## Calculated minimum direct gaps for crystals of three elements

Calculated with LAK in VASP, the minimum direct gaps of 13 crystals of three elements are collected in the table below. The crystal structures had been relaxed with PBE before these calculations. The column for mean atomic mass is derived from the formula alone.

| crystal | structure | minimum direct gap (eV) | mean atomic mass (u) |
|---|---|---|---|
| AlGaO3 | C2/m | 4.003 | 28.94 |
| HfSiO4 | Pmc2_1 | 4.830 | 45.10 |
| Lu2Si2O7 | C2/m | 5.354 | 47.10 |
| KSbO2 | R-3m | 1.824 | 48.21 |
| LuNbO4 | Cmmm | 2.864 | 55.31 |
| ZrHfO4 | R-3m | 4.248 | 55.62 |
| AlBiO3 | R3c | 3.713 | 56.79 |
| Si3Pb3N8 | R-3m | 0.292 | 58.42 |
| RbTlF4 | P4/mbm | 3.338 | 60.97 |
| Si2GeSn | P-4m2 | 0.833 | 61.88 |
| Al3Sb2As | P3m1 | 0.974 | 66.56 |
| KLaTe2 | R-3m | 2.579 | 108.30 |
| HfSiTe4 | Cmc2_1 | 0.852 | 119.50 |

Of all entries, Lu2Si2O7 has the largest minimum direct gap, at 5.354 eV, and Si3Pb3N8 the smallest, at 0.292 eV. Crystals with a higher mean atomic mass mostly have a smaller minimum direct gap. Against the tendency, KLaTe2 has a higher mean atomic mass than Si3Pb3N8 (108.30 u against 58.42 u) and still a minimum direct gap that is larger, 2.579 eV against 0.292 eV.